**Table of change in volume per atom, gap between filled and empty levels and substitution energy for tungsten-doped crystals that contain oxygen**

The table below lists the change in volume per atom, gap between filled and empty levels and substitution energy I have calculated so far for 6 tungsten-doped crystals that contain oxygen, using r2SCAN+D3(BJ)-ATM in the unnamed plane-wave code.

```
crystal    crystal structure                     defect  change in volume (%)  gap between filled and empty levels (eV)  substitution energy (eV)
KNbO3                   Amm2  W-doped, cell of 30 atoms                  -2.4                                      0.00                      2.20
SrTiO3                I4/mcm  W-doped, cell of 40 atoms                   0.9                                      0.00                      3.86
LaAlO3                  R-3c  W-doped, cell of 40 atoms                   3.1                                      1.45                      6.11
HfO2                P4_2/nmc  W-doped, cell of 48 atoms                  -0.7                                      2.01                      6.30
Sr2ZnMoO6               I4/m  W-doped, cell of 40 atoms                   0.2                                      2.59                     -1.18
CaMoO4                I4_1/a  W-doped, cell of 48 atoms                   0.0                                      3.83                     -0.74
```

I looked for a trend between change in volume per atom and substitution energy but found none that is clear in these data. W-doped LaAlO3 comes out with the largest change in volume per atom in the table, 3.1 %, while the smallest change in volume per atom, -2.4 %, belongs to W-doped KNbO3.

All defects I consider are neutral. Their energies refer to atoms exchanged with the pure elements.